## Table of volume per atom, band gap and density for crystals that contain tin

Listed here are volume per atom, band gap and density for 6 crystals that contain tin. They were obtained from calculations with the unnamed plane-wave code at the r2SCAN+D3(BJ)-ATM+SOC level.

| crystal | structure | volume per atom (Å³) | band gap (eV) | density (g/cm³) |
|---|---|---|---|---|
| SnS2 | CdI2 type | 23.235 | 1.82 | 4.4 |
| PtSn3S8 | P-3m1 | 22.109 | 1.70 | 5.1 |
| MoSn3S8 | P-6m2 | 21.569 | 0.00 | 4.5 |
| PtSnS4 | P2/m | 21.124 | 1.34 | 5.8 |
| Pt3SnS8 | P-3m1 | 20.162 | 1.20 | 6.6 |
| Au5Sn | R32 | 18.031 | 0.00 | 16.9 |

At the upper end of the density range is Au5Sn with 16.9 g/cm³. At the lower end is SnS2 with 4.4 g/cm³. A larger volume per atom mostly goes with a lower density in this set. The tendency does not hold for PtSn3S8 compared with MoSn3S8. With a larger volume per atom (22.109 Å³, against 21.569 Å³ for MoSn3S8), PtSn3S8 has a higher density, 5.1 g/cm³ against 4.5 g/cm³. PtSn3S8 occupies more volume per atom than MoSn3S8 and is still denser. The heavier atoms explain this: mean atomic mass 67.3 u against 59.0 u, with density equal to mean atomic mass divided by volume per atom.